# Crystals that contain oxygen: Debye temperature, bulk modulus and elastic constant C11

This covers 10 crystals that contain oxygen. For each one the table gives Debye temperature, bulk modulus and elastic constant C11, calculated with CHGNet 0.3.0 in the chgnet package.

```
crystal    structure  elastic Debye temperature (K)  bulk modulus (GPa)  C11 (GPa)
Ca2TiGeO6     P4/mmm                            697              186.30      324.1
W2MoO9         P-3m1                            532              190.14      302.0
TiNiO3           R-3                            513              147.09      245.6
MgO        rock salt                            737              126.64      214.6
CsGaTc2O6     P4/mmm                            457              152.71      246.6
SrTiAl2O6     P4/mmm                            693              205.36      350.7
Mg3ZnO4        Pm-3m                            630              133.34      212.4
Ba2BiSbO6     P4/mmm                            295              127.68      224.5
CrMoO6        P4/mmm                            614              151.40      252.1
MoTe2O9       P4/mmm                            614              169.37      471.8
```

Crystals with a higher bulk modulus mostly have a higher elastic constant C11 as well. It's a tendency, not a rule. It doesn't hold for every pair. W2MoO9 has a bulk modulus of 190.14 GPa and MoTe2O9 one of 169.37 GPa. Still, the elastic constant C11 of W2MoO9 (302.0 GPa) is lower than that of MoTe2O9 (471.8 GPa). The highest elastic constant C11 in the table belongs to MoTe2O9 (471.8 GPa). The lowest belongs to Mg3ZnO4 (212.4 GPa).